**Screening of crystals that contain phosphorus: volume per atom and maximum atomic spin moment**

The 12 crystals that contain phosphorus considered here were each calculated with PBE, using Quantum ESPRESSO, and their volume per atom and maximum atomic spin moment are collected in the table.

| crystal | structure | volume per atom (Å³) | max. spin moment of an atom (μB) |
|---|---|---|---|
| LiMnPO4 | Fdd2 | 11.054 | 4.1 |
| MnP | Pnma | 11.975 | 1.4 |
| LiMnPO4 | I-4 | 12.916 | 4.0 |
| NbMnP | Pnma | 13.138 | 1.1 |
| CrFePd2P2 | P-62m | 13.799 | 2.6 |
| Li2VCoP2 | P-4m2 | 14.090 | 0.7 |
| RbNiP3O9 | R3 | 15.815 | 1.6 |
| MnAuP | P-62m | 16.453 | 3.7 |
| Mn3GaP | Pm-3m | 16.956 | 3.1 |
| VPO4 | I-4 | 17.423 | 1.4 |
| CsFeMoP2 | I-4m2 | 23.175 | 2.2 |
| CsCrP2Te7 | C2 | 40.160 | 2.8 |

Taken across the table, volume per atom and maximum atomic spin moment vary without any evident pattern between them. Crystals that contain manganese, 6 in number, show a mean maximum atomic spin moment of 2.9 μB, while the others show 1.9 μB. With volume per atom values of 12.916 Å³ and 13.138 Å³, LiMnPO4 (I-4) and NbMnP are almost indistinguishable in this respect, whereas their maximum atomic spin moment values, 4.0 μB and 1.1 μB, are clearly distinct. Of all entries, LiMnPO4 (Fdd2) has the largest maximum atomic spin moment and Li2VCoP2 the smallest maximum atomic spin moment, at 4.1 μB and 0.7 μB respectively. The volumes obtained with PBE are as a rule slightly larger than measured ones. The densities are correspondingly slightly too low.